This table collects the calculated density, volume per atom and minimum direct gap of 11 crystals of three elements. All values come from PBE+D3(BJ) calculations carried out in CP2K 2026.2.

| crystal | structure | density (g/cm³) | volume per atom (Å³) | minimum direct gap (eV) |
|---|---|---|---|---|
| ZnPb3S4 | R-3m | 7.3 | 23.3 | 0.4 |
| Cs3LiGe4 | Pnma | 4.1 | 34.9 | 1.0 |
| Ba2BrN | R-3m | 5.3 | 29.1 | 1.1 |
| CdPbS2 | R3m | 5.2 | 30.4 | 1.8 |
| Ca2PI | R-3m | 3.5 | 28.5 | 1.8 |
| BiSBr | Pnma | 6.6 | 27.1 | 1.9 |
| LiBiI4 | C2/m | 5.5 | 36.5 | 2.1 |
| Na3SbO4 | I-43m | 3.9 | 13.5 | 2.4 |
| K3TeF | Pm-3m | 3.1 | 28.7 | 2.5 |
| RbAgCl2 | P-3m1 | 4.0 | 27.4 | 2.5 |
| ZnSO4 | F-43m | 2.2 | 20.4 | 4.0 |

The largest minimum direct gap in the table belongs to ZnSO4, at 4.0 eV, and the smallest to ZnPb3S4, at 0.4 eV. Where the density is higher, the minimum direct gap is generally smaller. The tendency does not hold for BiSBr and Cs3LiGe4. Here the crystal with the higher density, BiSBr (6.6 g/cm³ against 4.1 g/cm³), has the larger minimum direct gap (1.9 eV against 1.0 eV).